# Calculated lattice parameter c and mean nearest-neighbour distance of crystals of the NiAs type that contain tin

Using the unnamed code at the HSE06 level, we calculated the lattice parameter c and mean nearest-neighbour distance of 6 crystals of the NiAs type that contain tin. The results are tabulated below. The mean atomic mass is derived from the formula alone and is included for reference.

```
crystal  mean atomic mass (u)  c (Å)  mean nearest-neighbour distance (Å)
TiSn                    83.29  6.644                                 2.80
NiSn                    88.70  5.066                                 2.57
CoSn                    88.82  5.343                                 2.55
RhSn                   110.81  5.749                                 2.67
PtSn                   156.90  5.468                                 2.74
AuSn                   157.84  5.582                                 2.84
```

The mean nearest-neighbour distance and the lattice parameter c broadly move together: crystals with a larger mean nearest-neighbour distance mostly show a larger lattice parameter c. NiSn and CoSn go against this tendency. NiSn has the larger mean nearest-neighbour distance (2.57 Å against 2.55 Å), yet its lattice parameter c is smaller (5.066 Å against 5.343 Å). At 6.644 Å, the lattice parameter c of TiSn is the largest in the set. At the other end, NiSn has a lattice parameter c of 5.066 Å.